# Crystals that contain silicon: density and volume per atom

This table holds density and volume per atom for 8 crystals that contain silicon. The calculations used LDA as implemented in VASP.

```
crystal             density (g/cm³)  volume per atom (Å³)
Pt2MoSi3 (Pmc2_1)              11.0                  14.4
Si6GeC (Cm)                     3.0                  17.3
SnSiO4 (P321)                   3.0                  19.2
SiS2 (CdI2 type)                2.9                  17.5
Ca6SiGeO2 (P4/mmm)              3.2                  19.5
ZnPtSi2 (P-3m1)                 8.1                  16.1
NiPd6Si (P4/mmm)               11.2                  13.4
Ni3PdPt4Si8 (Pm)                9.9                  13.5
```

A higher density tends to go with a smaller volume per atom. Ca6SiGeO2 and SiS2 break the trend. With 3.2 g/cm³, the density of Ca6SiGeO2 is higher than the 2.9 g/cm³ of SiS2. The volume per atom of Ca6SiGeO2 is larger, though: 19.5 Å³ against 17.5 Å³. Although Ca6SiGeO2 has more room per atom, it is denser than SiS2. Its atoms are heavier on average, 37.32 u against 30.74 u. Since density is mass per atom over volume per atom, this explains it. The volume per atom is largest for Ca6SiGeO2, with 19.5 Å³, and smallest for NiPd6Si, with 13.4 Å³. Of the crystals, 3 contain platinum. Their mean volume per atom is 14.7 Å³, against 17.4 Å³ for the others.